The table lists 10 crystals that contain sulfur. For each, it gives the bulk modulus, shear modulus, mean nearest-neighbour distance and Poisson's ratio. All values were calculated with MACE-MPA-0 in MACE 0.3.16.

| crystal | bulk modulus (GPa) | shear modulus (GPa) | mean nearest-neighbour distance (Å) | Poisson's ratio |
|---|---|---|---|---|
| Sn3SeS2 (P-3m1) | 53 | 20.09 | 2.949 | 0.3323 |
| Mg3TeSeS (Imm2) | 47 | 17.21 | 2.590 | 0.3356 |
| MnIn2AgSeS3 (Cm) | 44 | 10.76 | 2.479 | 0.3876 |
| MgSc4ZnS8 (F-43m) | 71 | 26.98 | 2.468 | 0.3316 |
| AlGaIn2S6 (P-6m2) | 82 | 30.60 | 2.451 | 0.3341 |
| Mg2MnS3 (I-4m2) | 53 | 15.25 | 2.449 | 0.3683 |
| MnNiS2 (R-3m) | 81 | 38.97 | 2.445 | 0.2917 |
| MgHgSi2S6 (R3) | 67 | 29.82 | 2.346 | 0.3063 |
| Zn2GaAgS4 (Ama2) | 62 | 21.20 | 2.341 | 0.3461 |
| Lu4S3O3 (Pm) | 60 | 30.13 | 2.293 | 0.2834 |

There is an inverse trend here. Where the Poisson's ratio is higher, the shear modulus is mostly lower. AlGaIn2S6 and MgSc4ZnS8 break this trend. AlGaIn2S6 has the higher Poisson's ratio of the two, 0.3341 against 0.3316. Yet its shear modulus is higher: 30.60 GPa against 26.98 GPa.